For 9 crystals of 5 elements, the band gaps were calculated with revPBE using ABINIT 10.8.3. The results are tabulated below. The crystal structures had been relaxed with PBE before these calculations. Mean atomic masses were taken from the formulas, not from the calculations.

<table>
<tr><th>crystal</th><th>mean atomic mass (u)</th><th>band gap (eV)</th></tr>
<tr><td>Ga2In2Sb2AsP (P1)</td><td>89.81</td><td>0.000</td></tr>
<tr><td>Ga2In2SbAs2P (C2)</td><td>83.96</td><td>0.000</td></tr>
<tr><td>Ba4ZrHfSn2O12 (I4/mmm)</td><td>62.42</td><td>1.998</td></tr>
<tr><td>BaSrHfSnO6 (F-43m)</td><td>61.81</td><td>3.810</td></tr>
<tr><td>ZrHfTiSiO8 (I-4m2)</td><td>39.47</td><td>3.714</td></tr>
<tr><td>BaSrHfTiO6 (F-43m)</td><td>54.73</td><td>2.521</td></tr>
<tr><td>Mg4SiGe2SnN8 (P1)</td><td>31.33</td><td>2.514</td></tr>
<tr><td>RbHf2AlS4O2 (Cmmm)</td><td>62.97</td><td>0.674</td></tr>
<tr><td>BaSrTiPbO6 (Pmm2)</td><td>57.60</td><td>1.145</td></tr>
</table>

Crystals with a higher mean atomic mass mostly had a smaller band gap. One case ran the other way: BaSrHfSnO6, with the higher mean atomic mass (61.81 u against 31.33 u for Mg4SiGe2SnN8), had a band gap of 3.810 eV, larger than the 2.514 eV of Mg4SiGe2SnN8. The mean atomic mass of Ba4ZrHfSn2O12 (62.42 u) was close to that of BaSrHfSnO6 (61.81 u). Their band gap still differed clearly, at 1.998 eV against 3.810 eV.

With revPBE, calculated band gaps usually came out smaller than measured values.